# Table of maximum gap near the Fermi level and outward shift of the neighbours for point defects in crystals that contain nitrogen

The table lists the maximum gap near the Fermi level and outward shift of the neighbours of 9 point defects in crystals that contain nitrogen. I calculated all values with LDA in VASP.

| crystal | crystal structure | defect | max. gap near the Fermi level (eV) | mean outward shift of neighbours (Å) |
|---|---|---|---|---|
| B2PN | R3m | N vacancy, cell of 27 atoms | 0.6 | -0.4 |
| AlGa2In2N5 | R3m | Al-on-In antisite (site 2 of 2), cell of 40 atoms | 0.9 | -0.1 |
| YAl2In2N5 | R3m | Al-on-In antisite (site 2 of 2), cell of 40 atoms | 1.1 | -0.1 |
| Si5GeN8 | Pm | N vacancy (site 2 of 8), cell of 27 atoms | 1.5 | -0.1 |
| Si3N4 | P6_3/m | N vacancy (site 2 of 2), cell of 27 atoms | 1.4 | -0.1 |
| Si2GeN4 | P2_1/m | N vacancy (site 4 of 4), cell of 27 atoms | 1.3 | -0.1 |
| Mg2SiGeN4 | Pc | Si-on-Ge antisite, cell of 32 atoms | 3.6 | -0.1 |
| Ga3AlN4 | P3m1 | Al-on-Ga antisite (site 3 of 3), cell of 32 atoms | 2.6 | 0.0 |
| Si3Ge3N8 | Pm | Si-on-N antisite (site 8 of 8), cell of 28 atoms | 2.2 | 0.2 |

Crystals with a larger outward shift of the neighbours mostly have a larger maximum gap near the Fermi level as well. The Si-on-N antisite in Si3Ge3N8 does not follow this: its outward shift of the neighbours is larger than that of the Si-on-Ge antisite in Mg2SiGeN4 (0.2 Å against -0.1 Å), yet its maximum gap near the Fermi level is smaller (2.2 eV against 3.6 eV).

The maximum gap near the Fermi level is largest for the Si-on-Ge antisite in Mg2SiGeN4 (3.6 eV) and smallest for the N vacancy in B2PN (0.6 eV). The mean maximum gap near the Fermi level is 2.1 eV for the 4 crystals that contain germanium and 1.3 eV for all other crystals in the table.